Calculated minimum optical phonon frequency, mean nearest-neighbour distance and formation energy for crystals that contain niobium

This table lists the minimum optical phonon frequency, mean nearest-neighbour distance and formation energy of 14 crystals that contain niobium. The values were calculated with PET-OMat-S in UPET 0.3.1.

```
crystal,structure,min. optical phonon at Γ (cm⁻¹),mean nearest-neighbour distance (Å),formation energy (eV/atom)
TaNbAl4Ni2,Cm,71.8,2.686,-0.2502
NbBiTe5,Pm,-84.3,2.708,0.0355
NbRu3Si2,P4/mmm,48.1,2.558,-0.5144
Ta3Nb2C5,Immm,85.9,2.237,-0.5948
Hf3Nb5N8,Pmm2,95.1,2.232,-1.3372
Nb3Mn3Al2,R3m,116.9,2.600,-0.1330
Nb3Co2NiSi3,P3m1,74.3,2.389,-0.3136
NbMnGe2,P2_1,94.9,2.543,-0.1936
NbMo2CN2,P-6m2,161.3,2.200,-0.6371
NbP,I4_1md,177.8,2.548,-0.9835
Nb3AlCN3,Pmm2,-94.2,2.142,-0.7911
TaNbSi2,Immm,-95.5,2.602,-0.2620
TaNbN,P4/nmm,87.9,2.210,-0.7165
Nb4SbAsN2,Pc,63.1,2.277,-0.5164
```

Most crystals with a higher formation energy also show a larger mean nearest-neighbour distance. This does not have to hold for every pair. One exception can be seen when Ta3Nb2C5 is compared with NbP. Ta3Nb2C5 has the higher formation energy, -0.5948 eV/atom against -0.9835 eV/atom. But its mean nearest-neighbour distance is smaller, 2.237 Å against 2.548 Å. Nb3Mn3Al2 and TaNbAl4Ni2 also do not follow the tendency. Of the two, Nb3Mn3Al2 has the higher formation energy, -0.1330 eV/atom compared with -0.2502 eV/atom. Its mean nearest-neighbour distance, however, is smaller. It is 2.600 Å for Nb3Mn3Al2 and 2.686 Å for TaNbAl4Ni2. The mean nearest-neighbour distance ranges from 2.142 Å for Nb3AlCN3 to 2.708 Å for NbBiTe5. We wrote imaginary phonon frequencies as negative numbers in the table. Any negative value therefore shows an instability. The structure is then not stable in this form. The calculations say nothing about whether a crystal can be made. Some of the crystals in this list are only on paper.